For each of 7 point defects in crystals that contain aluminium, the maximum atomic spin moment and gap between filled and empty levels were calculated with PBE using VASP 6.6.1 and are given in the table below. The crystal structures were relaxed beforehand with a different method, LDA.

```
crystal     crystal structure                                                                 defect  max. spin moment of an atom (μB)  gap between filled and empty levels (eV)
ScAlN2                    R3m                                             Si-doped, cell of 28 atoms                              0.20                                     0.529
AlBN2                   P-4m2  Al vacancy, −1.2% biaxial strain in the (001) plane, cell of 63 atoms                              0.17                                     0.000
AlBAs2                    R3m                             As vacancy (next to 1 B), cell of 27 atoms                              0.25                                     0.044
Sc2Al2InN5                R3m                                             Zn-doped, cell of 40 atoms                              0.13                                     0.000
YAl3O6                     R3                             Al vacancy (site 1 of 3), cell of 39 atoms                              0.35                                     0.042
Al2PN                     R3m                                            P vacancy, cell of 27 atoms                              0.10                                     0.049
MgAl2O4                spinel                                           Al vacancy, cell of 27 atoms                              0.38                                     0.000
```

The Al vacancy in MgAl2O4 has the largest maximum atomic spin moment in the table, 0.38 μB, and the P vacancy in Al2PN the smallest, 0.10 μB. For these crystals, the maximum atomic spin moment is not a useful indicator of the gap between filled and empty levels.